Crystals of space group Cm that contain selenium, calculated formation energy and effective hole mass

Table lists 13 crystals of space group Cm that contain selenium with formation energy and effective hole mass, calculated with PBEsol in SIESTA 5.4.2. Note on mean atomic mass: derived from the formula only.

```
crystal        formation energy (eV/atom)  mean atomic mass (u)  hole mass (mₑ)
Mg5HgTeSe4S                       -1.0218                  66.5           0.426
Mg6Te4SeS                         -1.0144                  63.9           0.306
Mg2ZnHgSe4                        -0.8208                  78.8           0.378
LuTa2AlSe8                        -0.7672                  99.6           0.468
Zn6Cd2SeS7                        -0.6779                  57.5           0.472
Zn2Cd2HgSeS4                      -0.5759                  76.3           0.240
ZnCd3Se4                          -0.5471                  89.8           0.206
Zn2Cd2HgSe3S2                     -0.5417                  85.7           0.176
Zn2Cd2HgSe4S                      -0.5190                  90.4           0.140
Zn2Cd2HgSe5                       -0.5006                  95.1           0.118
Zn4TeSe3                          -0.4845                  78.3           0.268
Zn6Te3SeS2                        -0.4681                  76.5           0.271
Ge4PbTe3Se2                       -0.2029                 103.8           0.078
```

Range of effective hole mass: from 0.078 mₑ for Ge4PbTe3Se2 to 0.472 mₑ for Zn6Cd2SeS7. Where the formation energy is higher, the effective hole mass is mostly smaller. Exception: Zn6Te3SeS2 has the higher formation energy (-0.4681 eV/atom vs -0.5417 eV/atom for Zn2Cd2HgSe3S2), but its effective hole mass is larger (0.271 mₑ vs 0.176 mₑ). Averaged over the 3 crystals that contain magnesium, the effective hole mass is 0.370 mₑ. Over the rest it is 0.244 mₑ.